Using rev-vdW-DF2 as implemented in CP2K, we computed the minimum direct gap and density of 6 crystals that contain titanium. The table below summarizes these values.

| crystal | minimum direct gap (eV) | density (g/cm³) |
|---|---|---|
| BaTiO3 (Amm2) | 2.676 | 5.8 |
| SrTiO3 (Imma) | 1.861 | 5.0 |
| MgTiO3 (R-3) | 3.577 | 3.8 |
| BaTiO3 (P4mm) | 2.239 | 5.9 |
| TiPtS4 (P2/m) | 0.467 | 5.4 |
| Ti2Sn3S10 (C2/m) | 0.721 | 3.9 |

Within this table, the minimum direct gap and the density show no clear relation to each other.